# Results for crystals of space group C222: maximum zone-centre phonon frequency without LO shift and volume per atom

This table lists the maximum zone-centre phonon frequency without LO shift and volume per atom of 10 crystals of space group C222, as calculated with SevenNet-0 in SevenNet.

\begin{tabular}{lrr}
\hline
crystal & max. phonon at Γ, no LO shift (cm⁻¹) & volume per atom (Å³) \\
\hline
GeC2O6 & 1126.44 & 10.7 \\
Ti3VO8 & 753.10 & 11.7 \\
Si2CO6 & 1222.47 & 11.9 \\
Ti3TaO8 & 730.03 & 12.2 \\
Ti3NbO8 & 664.12 & 12.2 \\
Zr2HfSiO8 & 830.20 & 13.1 \\
Al8NiCuIr2 & 309.58 & 15.4 \\
Ta4Al11Ni & 336.96 & 15.7 \\
TiSi2O6 & 1128.98 & 16.0 \\
TiGe2O6 & 974.39 & 18.1 \\
\hline
\end{tabular}

With 18.1 Å³, TiGe2O6 has the largest volume per atom listed, while GeC2O6 has the smallest at 10.7 Å³. For this set of crystals, maximum zone-centre phonon frequency without LO shift and volume per atom vary without any clear connection. The maximum zone-centre phonon frequency without LO shift of GeC2O6 is 1126.44 cm⁻¹, close to the 1128.98 cm⁻¹ of TiSi2O6, yet the volume per atom is 10.7 Å³ against 16.0 Å³.